Below are the maximum gap near the Fermi level and substitution energy for 8 point defects in crystals that contain aluminium, calculated with PBE as implemented in CP2K.

| crystal | crystal structure | defect | max. gap near the Fermi level (eV) | substitution energy (eV) |
|---|---|---|---|---|
| Al5GaN6 | Cm | O-doped, cell of 36 atoms | 2.96 | −0.21 |
| Al5As3P2 | R3m | Te-doped, cell of 30 atoms | 1.41 | 1.39 |
| Al3InN4 | P3m1 | Cd-doped, cell of 32 atoms | 1.34 | 1.70 |
| Al5GaAs6 | Cm | Si-doped, cell of 36 atoms | 0.98 | 1.86 |
| AlAgSe2 | I-42d | Sn-doped, cell of 32 atoms | 0.52 | 2.01 |
| YSc2AlN4 | P2/m | Hf-doped, cell of 32 atoms | 0.31 | −1.49 |
| RbLaAl2As2 | Pm | Sn-doped, cell of 24 atoms | 0.30 | 1.27 |
| AlGa2As3 | I-4m2 | Ge-doped, cell of 30 atoms | 0.28 | 1.61 |

In this table the maximum gap near the Fermi level and the substitution energy show no clear relation to each other. The 3 crystals that contain nitrogen have a mean maximum gap near the Fermi level of 1.54 eV, against 0.70 eV for the rest.

These are neutral defects, and the energies assume that atoms are exchanged with the pure elements.